Calculated values (PBEsol, Quantum ESPRESSO 7.5) of the minimum direct gap and formation energy are listed for 11 crystals that contain oxygen.

| crystal | minimum direct gap (eV) | formation energy (eV/atom) |
|---|---|---|
| ScPO4 (I4_1/amd) | 4.961 | -3.0174 |
| Zr3HfO8 (C2/c) | 4.136 | -3.5488 |
| LiNbO3 (Pna2_1) | 3.146 | -2.6255 |
| CdAl2O4 (Imma) | 2.085 | -2.3347 |
| Na2ZrMoO6 (R3) | 2.042 | -2.4529 |
| HfTiSn2O6 (Amm2) | 2.014 | -2.4605 |
| Ca2PbO4 (I4/mmm) | 1.926 | -1.9797 |
| VAgO3 (R-3) | 1.411 | -1.6868 |
| Ba2Ga2HgO6 (R-3m) | 0.621 | -1.7620 |
| WMoO6 (Pmm2) | 0.602 | -2.0755 |
| CrCuSO (Pm) | 0.476 | -0.8259 |

Minimum direct gap and formation energy mostly run opposite: a larger minimum direct gap usually means a lower formation energy. CdAl2O4 and HfTiSn2O6 go against this. CdAl2O4 has the larger minimum direct gap (2.085 eV against 2.014 eV), yet its formation energy is higher: -2.3347 eV/atom against -2.4605 eV/atom.